Crystals that contain strontium, band gap, effective electron mass, density and volume per atom

Calculated band gap, effective electron mass, density and volume per atom for 13 crystals that contain strontium (PBEsol, ABINIT 10.8.3). Measured band gaps are usually larger than those from PBEsol.

```json
[
  {"crystal": "Sr2ZnMoO6 (I4/m)", "band gap (eV)": 2.22, "electron mass (mₑ)": 1.69, "density (g/cm³)": 5.9, "volume per atom (Å³)": 12.22},
  {"crystal": "Sr2ZrHfO6 (I4/m)", "band gap (eV)": 3.91, "electron mass (mₑ)": 0.67, "density (g/cm³)": 6.6, "volume per atom (Å³)": 13.53},
  {"crystal": "BaSrHf2O6 (I-42m)", "band gap (eV)": 3.89, "electron mass (mₑ)": 0.62, "density (g/cm³)": 8.1, "volume per atom (Å³)": 13.91},
  {"crystal": "SrTiO3 (I4/mcm)", "band gap (eV)": 1.99, "electron mass (mₑ)": 0.59, "density (g/cm³)": 5.2, "volume per atom (Å³)": 11.73},
  {"crystal": "SrTiO3 (Imma)", "band gap (eV)": 1.98, "electron mass (mₑ)": 0.58, "density (g/cm³)": 5.2, "volume per atom (Å³)": 11.73},
  {"crystal": "BaSr2ZrTi2O9 (P-3m1)", "band gap (eV)": 2.19, "electron mass (mₑ)": 0.58, "density (g/cm³)": 5.6, "volume per atom (Å³)": 12.73},
  {"crystal": "SrHfO3 (Imma)", "band gap (eV)": 4.05, "electron mass (mₑ)": 0.57, "density (g/cm³)": 7.8, "volume per atom (Å³)": 13.40},
  {"crystal": "Sr2NbBiO6 (I4/m)", "band gap (eV)": 2.15, "electron mass (mₑ)": 0.57, "density (g/cm³)": 6.5, "volume per atom (Å³)": 14.58},
  {"crystal": "SrTiO3 (P4mm)", "band gap (eV)": 1.89, "electron mass (mₑ)": 0.55, "density (g/cm³)": 5.2, "volume per atom (Å³)": 11.77},
  {"crystal": "SrZrO3 (cubic perovskite)", "band gap (eV)": 3.30, "electron mass (mₑ)": 0.49, "density (g/cm³)": 5.4, "volume per atom (Å³)": 14.08},
  {"crystal": "SrHfO3 (cubic perovskite)", "band gap (eV)": 3.76, "electron mass (mₑ)": 0.46, "density (g/cm³)": 7.6, "volume per atom (Å³)": 13.71},
  {"crystal": "BaSrHf2O6 (P4/mmm)", "band gap (eV)": 3.60, "electron mass (mₑ)": 0.46, "density (g/cm³)": 8.0, "volume per atom (Å³)": 14.06},
  {"crystal": "SrMgS2 (R-3m)", "band gap (eV)": 2.43, "electron mass (mₑ)": 0.42, "density (g/cm³)": 3.4, "volume per atom (Å³)": 21.73}
]
```

Most crystals with a higher density have a larger band gap too, but the trend is not strict. Against the trend, Sr2NbBiO6 has a band gap of 2.15 eV, smaller than the 3.30 eV of SrZrO3, even though its density of 6.5 g/cm³ is higher than the 5.4 g/cm³ of SrZrO3. Similar density, different band gap: Sr2ZrHfO6 has 6.6 g/cm³ and 3.91 eV, Sr2NbBiO6 has 6.5 g/cm³ and 2.15 eV. Mean band gap: 3.84 eV for the 5 crystals that contain hafnium, 2.27 eV for the rest.